### Calculated maximum atomic spin moment and volume per atom for crystals of space group R-3m

We calculated maximum atomic spin moment and volume per atom for 9 crystals of space group R-3m with PBE+U in VASP 6.6.1, and the results are collected in the table below. Mean atomic mass is listed for reference only. It comes from the formula, not from the calculations.

```
crystal	max. spin moment of an atom (μB)	volume per atom (Å³)	mean atomic mass (u)
Cs2SrMn2F8	4.62	21.3	47.33
Gd2Ti6Fe8Ge3	7.01	15.2	66.65
Na2V3ZnO8	1.04	11.9	28.01
CrCo3Ag3O8	2.11	11.3	45.36
FeCo3Ag4O8	4.27	11.0	49.51
FeNi5O8	4.18	10.4	34.09
Zn3FeNi3O8	3.94	10.3	37.07
RbLi6VO6	0.00	9.9	19.57
EuCo12C6	6.70	9.7	49.01
```

- The maximum atomic spin moment is largest for Gd2Ti6Fe8Ge3, at 7.01 μB, and smallest for RbLi6VO6, at 0.00 μB.
- In most cases a larger maximum atomic spin moment goes along with a higher mean atomic mass.
- The trend breaks for FeNi5O8 and CrCo3Ag3O8. With 4.18 μB against 2.11 μB, the maximum atomic spin moment of FeNi5O8 is larger, while its mean atomic mass of 34.09 u is lower than the 45.36 u of CrCo3Ag3O8.
- For maximum atomic spin moment, the mean is 2.59 μB across the 6 crystals that contain oxygen and 6.11 μB across the others.